The table lists maximum gap near the Fermi level and defect formation energy for 17 point defects in crystals that contain tellurium, calculated with r2SCAN+D3(BJ) in the unnamed plane-wave code.

| crystal | crystal structure | defect | max. gap near the Fermi level (eV) | defect formation energy (eV) |
|---|---|---|---|---|
| TeSe | P2 | Se-on-Te antisite (next to 1 Se and 1 Te), cell of 24 atoms | 0.318 | −0.019 |
| Zn4CdTeSe4 | R3m | Li interstitial, cell of 31 atoms | 0.557 | 0.177 |
| Ga2TeSe | P6_3mc | Te-on-Se antisite, cell of 72 atoms | 0.909 | 0.422 |
| ThTe2I2 | C2/m | Te vacancy (site 2 of 2), cell of 29 atoms | 1.188 | 0.690 |
| Bi3Sb3Te5Se4 | Cm | Se interstitial, cell of 31 atoms | 0.430 | 0.733 |
| Bi3SbTe6 | Pm | Sb-on-Te antisite (site 3 of 6), cell of 30 atoms | 0.523 | 0.928 |
| Sb6Te4Se4S | Cm | S interstitial, cell of 31 atoms | 0.381 | 0.974 |
| Ga2In2TeSe3 | R3m | Ga interstitial, cell of 33 atoms | 0.579 | 1.498 |
| ZnHg2Te3 | C2 | Zn-on-Te antisite (4-fold site), −2% biaxial strain in the (100) plane, cell of 24 atoms | 0.577 | 1.512 |
| BiSb5Te9 | Cm | Te vacancy (site 4 of 9), cell of 29 atoms | 0.458 | 1.555 |
| Bi2Sb4Te9 | Cm | Te vacancy (site 1 of 9), cell of 29 atoms | 0.504 | 1.567 |
| BiSb3Te6 | Cm | Te vacancy (site 2 of 6), cell of 29 atoms | 0.531 | 1.601 |
| BiSb5Te6Se3 | Cm | Te vacancy (site 5 of 6), cell of 44 atoms | 0.351 | 1.697 |
| Bi4Te3Se3 | R3m | Te vacancy (site 1 of 3), cell of 29 atoms | 0.300 | 1.799 |
| AlGa2Te3 | C2/m | Te vacancy (next to 3 Ga), cell of 35 atoms | 1.079 | 2.772 |
| Mo3TeSeS4 | Cm | Te interstitial, cell of 28 atoms | 0.654 | 4.928 |
| W2Mo2TeS7 | P3m1 | Mo vacancy (site 1 of 2), cell of 35 atoms | 0.436 | 6.484 |

Maximum gap near the Fermi level and defect formation energy look unrelated across these entries. The maximum gap near the Fermi level is largest for the Te vacancy in ThTe2I2 at 1.188 eV and smallest for the Te vacancy in Bi4Te3Se3 at 0.300 eV. The maximum gap near the Fermi level barely differs between the Se interstitial in Bi3Sb3Te5Se4 (0.430 eV) and the Mo vacancy in W2Mo2TeS7 (0.436 eV). The defect formation energy does: 0.733 eV against 6.484 eV.

Energies are given for neutral defects, with atoms exchanged with the pure elements.